Listed below are the Drude plasma energy, density, product of resistivity and mean free path and Fermi velocity of 6 crystals of two elements, as calculated with r2SCAN in the unnamed plane-wave code.

```
crystal  structure  Drude plasma energy (eV)  density (g/cm³)  resistivity × mean free path (×10⁻¹⁶ Ω m²)  mean Fermi velocity (×10⁵ m/s)
TiGa3       I4/mmm                       4.8             6.91                                        14.4                           6.022
CaLi     CsCl type                       5.7             1.22                                        11.1                           6.152
ZnIn2     fluorite                       8.6             7.00                                         9.4                          13.498
TaAu        P4/nmm                       4.6            17.91                                         9.2                           3.009
InSb     CsCl type                       9.5             7.29                                         7.3                          11.963
NbC        WC type                       5.4             7.51                                         7.2                           3.732
```

Of all entries, TaAu has the highest density (17.91 g/cm³) and CaLi the lowest (1.22 g/cm³). A larger product of resistivity and mean free path usually comes with a lower density in this table, with some exceptions. For TiGa3 and CaLi the tendency is reversed: product of resistivity and mean free path 14.4 ×10⁻¹⁶ Ω m² against 11.1 ×10⁻¹⁶ Ω m², density 6.91 g/cm³ against 1.22 g/cm³, so TiGa3 has the larger product of resistivity and mean free path but the higher density.